Let's look at 17 crystals that contain gallium. We use GPAW with HSE06@PBE to calculate their band gaps, and the table sums them up. Before these calculations, we relax the crystal structures with a different method, r2SCAN. We work out the mean atomic mass from the formula, so it isn't a result of the calculations.

```
crystal      structure  mean atomic mass (u)  band gap (eV)
Ga2HgTe4         I-42m                121.49            1.0
GaAgHg2S4       Pmn2_1                 88.38            1.3
Al2GaIn3As6         Pm                 76.47            1.0
Ga6SbAs5          P31m                 76.23            0.8
Ga2SbP              Pm                 73.05            0.9
AlGaInAs3         P3m1                 72.72            0.9
AlGa5As6            Cm                 68.76            1.3
Ga3AlAs4          P3m1                 66.98            1.4
Ga8As5P3            P2                 64.08            1.8
Al5GaSb2As4       Pmm2                 62.32            1.6
AlGaIn6N8         P3m1                 56.11            1.3
Al2Ga4As3P3         P1                 54.21            2.0
AlGaInP3          P3m1                 50.74            1.9
Sr2GaSbO6        Fm-3m                 46.27            2.8
Al2Ga3InN6          R3                 38.50            3.2
Ga7BN8              Pm                 38.18            3.6
Al3Ga5N8          P3m1                 33.85            3.8
```

If we compare any two crystals, the one with the higher mean atomic mass most often has the smaller band gap. Take GaAgHg2S4 and AlGaInAs3. The mean atomic mass of GaAgHg2S4 is higher, 88.38 u against 72.72 u, but its band gap, 1.3 eV, is larger than that of AlGaInAs3, 0.9 eV. Whether all of these crystals can be made is something these calculations do not show. A few exist only on paper.